## Volume per atom and formation energy of crystals of space group Imm2

Below are calculated values of volume per atom and formation energy for 9 crystals of space group Imm2. The calculations used PBE in SIESTA 5.4.2. The column of mean atomic mass comes from the formula, not from the calculations.

| crystal | volume per atom (Å³) | mean atomic mass (u) | formation energy (eV/atom) |
|---|---|---|---|
| TaCrP2 | 14.405 | 74 | −0.6108 |
| AlGa2Sb2As | 28.278 | 81 | −0.2293 |
| AlGa2SbAs2 | 26.193 | 73 | −0.3039 |
| VWN2 | 9.563 | 66 | −0.9202 |
| Si5C | 16.766 | 25 | 0.1333 |
| Al4In4Bi3As5 | 30.337 | 98 | −0.1673 |
| TiTa2IrO8 | 11.495 | 61 | −2.4859 |
| CoNiPtSi6 | 14.284 | 53 | −0.4002 |
| In5AsP4 | 27.380 | 77 | −0.2315 |

Sorting by volume per atom roughly sorts by formation energy in the same direction. The match is not exact. AlGa2Sb2As has a larger volume per atom than Si5C, at 28.278 Å³ against 16.766 Å³. Yet its formation energy is lower, at −0.2293 eV/atom against 0.1333 eV/atom. The largest volume per atom here is 30.337 Å³, for Al4In4Bi3As5. The smallest is 9.563 Å³, for VWN2.